## Table of crystals of space group Cm with their maximum zone-centre phonon frequency without LO shift and minimum optical phonon frequency

Below you'll find maximum zone-centre phonon frequency without LO shift and minimum optical phonon frequency for 6 crystals of space group Cm. These are calculated values (PBEsol, run in SIESTA 5.4.2). The values for mean atomic mass follow from the formula alone and weren't calculated.

| crystal | max. phonon at Γ, no LO shift (cm⁻¹) | mean atomic mass (u) | min. optical phonon at Γ (cm⁻¹) |
|---|---|---|---|
| MnZnCd2Te4 | 197 | 106.94 | 28.41 |
| GeSnS2 | 232 | 63.86 | 30.12 |
| Ga2SbAs2P | 346 | 73.67 | 53.85 |
| Lu3GaO6 | 671 | 69.06 | 57.15 |
| Sc3AlO6 | 720 | 25.78 | 94.39 |
| SiGeN2O | 930 | 28.95 | 208.53 |

Every crystal holds the same position whether you sort by minimum optical phonon frequency or by maximum zone-centre phonon frequency without LO shift.